# Work function, surface energy and maximum atomic spin moment of films with (001) faces

Using VASP 6.6.1 with PBE, the work function, surface energy and maximum atomic spin moment were calculated for 10 films with (001) faces. The table below shows what came out.

| crystal | crystal structure | film | work function (eV) | surface energy (J/m²) | max. spin moment of an atom (μB) |
|---|---|---|---|---|---|
| Cs2Mo(001) | Pnma | 18.9 Å | 2.0 | 0.1 | 3.945 |
| Sr2CrO4(001) | I4/mmm | 19.1 Å | 2.7 | 0.6 | 1.845 |
| NiO(001) | rock salt | 8.4 Å | 4.4 | 0.6 | 1.479 |
| Ti2FeS4(001) | C2/m | 5.3 Å | 4.4 | 0.4 | 2.817 |
| Ni2Cu3(001) | Immm | 19.0 Å | 4.5 | 2.3 | 0.387 |
| MnCu5(001) | P2/m | 12.7 Å | 4.6 | 1.3 | 3.421 |
| NiPd(001) | Pmmn | 16.2 Å | 4.6 | 1.6 | 0.876 |
| Fe2Ni(001) | I4/mmm | 5.6 Å | 4.7 | 2.5 | 2.805 |
| Fe(001) | fcc | 5.2 Å | 4.7 | 2.1 | 2.688 |
| FeCo(001) | Imma | 12.1 Å | 4.8 | 2.2 | 2.860 |

The work function and the surface energy tend to go together here. In most cases, a crystal whose work function is larger also has a surface energy that is higher, although there can be exceptions. We can see an exception when we compare Fe(001) with Ni2Cu3(001). Fe(001) has the larger work function (4.7 eV against 4.5 eV), and yet its surface energy of 2.1 J/m² is lower than the 2.3 J/m² of Ni2Cu3(001). Of all the crystals in the table, Fe2Ni(001) has the highest surface energy, at 2.5 J/m², and Cs2Mo(001) has the lowest surface energy, at 0.1 J/m².